Calculated with HSE06@PBE in GPAW 26.7.0, the band gaps of 14 crystals that contain oxygen are summarized in the following table. Structural relaxation had been carried out beforehand with PBEsol. From the formula alone, the mean atomic mass is fixed, so it is not a computed result.

| crystal | band gap (eV) | mean atomic mass (u) |
|---|---|---|
| GaBiO3 (R-3c) | 3.682 | 65 |
| La2O3 (P6/mmm) | 2.903 | 65 |
| Ta2ZnO6 (C2) | 5.818 | 58 |
| GeSnO2 (P4mm) | 1.169 | 56 |
| LaGaO3 (cubic perovskite) | 5.050 | 51 |
| GeSb2O6 (P-31m) | 2.532 | 46 |
| NaReO4 (I4_1/a) | 5.157 | 46 |
| Y2O3 (R-3c) | 6.157 | 45 |
| Y2O3 (P-42_1c) | 4.975 | 45 |
| HfSiO4 (P6_3mc) | 6.396 | 45 |
| KYO2 (R-3m) | 5.813 | 40 |
| Nb2O5 (Pmm2) | 3.312 | 38 |
| KNaGa2O4 (C2/m) | 4.668 | 33 |
| Na2Li2SeO (R-3m) | 2.185 | 26 |

Of all entries, HfSiO4 has the largest band gap (6.396 eV) and GeSnO2 the smallest (1.169 eV). For these crystals, knowing the mean atomic mass gives little indication of the band gap. A mean band gap of 5.648 eV is found for the 3 crystals that contain yttrium, and one of 3.897 eV for all others.